For 7 crystals of space group Pmn2_1, lattice parameter a, band gap and shear modulus were calculated with PBE+D3(BJ), using the unnamed plane-wave code. Unlike the other columns, mean atomic mass needs no calculation beyond the formula.

| crystal | a (Å) | band gap (eV) | shear modulus (GPa) | mean atomic mass (u) |
|---|---|---|---|---|
| BiSbS2I2 | 4.1008 | 1.6 | 13 | 108 |
| W2TeS3 | 3.2391 | 0.7 | 45 | 99 |
| WMoSe3S | 3.2454 | 0.8 | 44 | 91 |
| NbIr2BiS8 | 3.5685 | 0.0 | 24 | 79 |
| Mo2TeS3 | 3.2349 | 0.6 | 42 | 69 |
| Nb2TeS3 | 3.2808 | 0.0 | 22 | 68 |
| SnO | 3.3472 | 1.3 | 13 | 67 |

Among the 3 crystals that contain tellurium, the mean shear modulus is 36 GPa. Among the others it is 24 GPa. A smaller lattice parameter a is mostly found in crystals whose shear modulus is higher. Compare W2TeS3 and Mo2TeS3: the shear modulus is higher for W2TeS3 (45 GPa, against 42 GPa), but the lattice parameter a is larger (3.2391 Å, against 3.2349 Å). Some of these crystals exist only on paper. Calculations like these do not tell whether all of them can be made.